# Summary of calculated effective hole mass and minimum direct gap in crystals of space group Cm

Here we summarize PBE calculations in SIESTA of the effective hole mass and minimum direct gap for 9 crystals of space group Cm. The crystal structures were relaxed beforehand with PBEsol. Only the mean atomic mass is not a calculated result. It is obtained from the chemical formula.

| crystal | mean atomic mass (u) | hole mass (mₑ) | minimum direct gap (eV) |
|---|---|---|---|
| GaAlAs2 | 61.64 | 0.169 | 1.04 |
| Ga5BP6 | 45.44 | 0.254 | 1.61 |
| Si5SnC6 | 27.60 | 0.541 | 1.24 |
| AlGa4SbAs4 | 72.73 | 0.109 | 0.50 |
| In7AsP6 | 76.04 | 0.122 | 0.65 |
| Al2SbAs | 62.66 | 0.216 | 0.70 |
| Ga7AsP6 | 53.49 | 0.201 | 1.72 |
| Y2HfTiO7 | 46.92 | 1.557 | 4.34 |
| Si5PbC6 | 34.97 | 0.519 | 1.05 |

Crystals with a larger minimum direct gap mostly have a larger effective hole mass as well, though the trend is not strict. The trend does not hold for Ga7AsP6 and Si5PbC6. With 1.72 eV against 1.05 eV, Ga7AsP6 has the larger minimum direct gap, and still its effective hole mass, at 0.201 mₑ, is smaller than that of Si5PbC6, at 0.519 mₑ. The minimum direct gap is largest for Y2HfTiO7, with 4.34 eV, and smallest for AlGa4SbAs4, with 0.50 eV. If we split the table, the 5 crystals that contain arsenic come to a mean minimum direct gap of 0.92 eV, compared with 2.06 eV for the remaining ones.